We used the unnamed code with PBEsol to calculate the distance to the site's neighbours, substitution energy and maximum gap near the Fermi level of 8 palladium-doped crystals, and the table summarizes what came out.

| crystal | crystal structure | defect | mean distance to neighbours (Å) | substitution energy (eV) | max. gap near the Fermi level (eV) |
|---|---|---|---|---|---|
| BaSi2 | Pnma | Pd-doped, cell of 24 atoms | 2.53 | 0.557 | 0.34 |
| ZnS | zinc blende | Pd-doped, cell of 32 atoms | 2.37 | 2.699 | 1.32 |
| SiC | P6_3mc | Pd-doped, cell of 48 atoms | 2.05 | 4.864 | 0.25 |
| HfTiO4 | I-4m2 | Pd-doped, cell of 30 atoms | 2.01 | 8.987 | 1.41 |
| Ag2BiO3 | Pc | Pd-doped, cell of 24 atoms | 1.99 | −0.757 | 0.74 |
| SrTiO3 | I4/mcm | Pd-doped, cell of 40 atoms | 1.98 | 8.524 | 1.24 |
| TiO2 | I4_1/amd | Pd-doped, cell of 30 atoms | 1.97 | 9.070 | 1.65 |
| SiO2 | P3_221 | Pd-doped, cell of 54 atoms | 1.90 | 11.193 | 3.36 |

The distance to the site's neighbours is largest for Pd-doped BaSi2 (2.53 Å) and smallest for Pd-doped SiO2 (1.90 Å). The substitution energy tends to run against the distance to the site's neighbours, being lower for most crystals whose distance to the site's neighbours is larger.

Pd-doped ZnS and Pd-doped Ag2BiO3 go against this tendency: with a distance to the site's neighbours of 2.37 Å, Pd-doped ZnS exceeds Pd-doped Ag2BiO3 (1.99 Å) in this respect, yet its substitution energy, 2.699 eV, is higher than that of Pd-doped Ag2BiO3, −0.757 eV. Pd-doped HfTiO4 and Pd-doped Ag2BiO3 differ little in distance to the site's neighbours, at 2.01 Å and 1.99 Å, but clearly in substitution energy, at 8.987 eV and −0.757 eV. All defects are taken as neutral, with energies referred to atoms exchanged with the pure elements.